### Minimum direct gaps for crystals that contain nitrogen

Set: 14 crystals that contain nitrogen. Quantities: minimum direct gaps. Source: PBE0@PBE calculations in GPAW 26.7.0. Before these calculations, the geometries were relaxed with r2SCAN. The mean atomic mass is not a calculated result. It follows from the formula.

```
crystal,structure,mean atomic mass (u),minimum direct gap (eV)
YIn5N6,P-3m1,62.3,1.9
AlIn2N3,I-4m2,49.8,2.1
AlGaIn4N6,Cm,53.3,2.2
HfMoN2O2,C2/m,55.7,3.0
Ge2SnN4,P2_1/m,45.7,3.3
InAlN2,Pna2_1,42.5,3.4
AlGaInN3,P2_1,42.3,3.5
RbTaN2,R-3m,73.6,3.5
Y2AlBN4,Cm,34.0,4.1
AgCNO,R3m,37.5,4.2
MgGeN2,R-3m,31.2,4.9
Zr7N4O8,P-1,43.3,5.2
P3N5,Imm2,20.4,5.6
AlN,wurtzite,20.5,6.2
```

Top of the range in minimum direct gap: AlN, 6.2 eV. Bottom: YIn5N6, 1.9 eV. In most cases, where the mean atomic mass is higher, the minimum direct gap is smaller. The trend fails for RbTaN2 against AlIn2N3. Mean atomic mass: 73.6 u and 49.8 u. Minimum direct gap: 3.5 eV and 2.1 eV. The minimum direct gap of RbTaN2 is larger despite the higher mean atomic mass. Zr7N4O8 and Y2AlBN4 are another exception. Zr7N4O8 has the higher mean atomic mass, 43.3 u against 34.0 u. Yet its minimum direct gap is larger, 5.2 eV against 4.1 eV. Split the table by whether the crystals contain indium. The 5 that do have a mean minimum direct gap of 2.6 eV. The others have 4.4 eV.